Values of density and volume per atom for 8 crystals of three elements. They were calculated in the unnamed code with PBEsol. Mean atomic mass comes from the formula alone, not from the calculations.

```
crystal   structure  mean atomic mass (u)  density (g/cm³)  volume per atom (Å³)
In2BiAs       P-4m2                 128.4              6.5                  32.8
AlAgSe2    P6_3/mmc                  73.2              5.3                  22.8
Si5Ge6Pb       P3m1                  65.3              4.8                  22.7
LaYN2        P4/mmm                  64.0              6.5                  16.3
NiPdGe2      Pmn2_1                  77.6              8.9                  14.5
ZrInN2       P4/nmm                  58.5              7.9                  12.2
ZrHfO4        P-4m2                  55.6              8.4                  11.0
AlWO4          Cmmm                  45.8              7.7                   9.9
```

The volume per atom of In2BiAs is 32.8 Å³, the largest here. The volume per atom of AlWO4 is 9.9 Å³, the smallest here. Mean atomic mass and volume per atom tend to rise together. Where the mean atomic mass is higher, the volume per atom is mostly larger. NiPdGe2 goes against this: its mean atomic mass is higher than that of Si5Ge6Pb (77.6 u against 65.3 u), yet its volume per atom is smaller (14.5 Å³ against 22.7 Å³).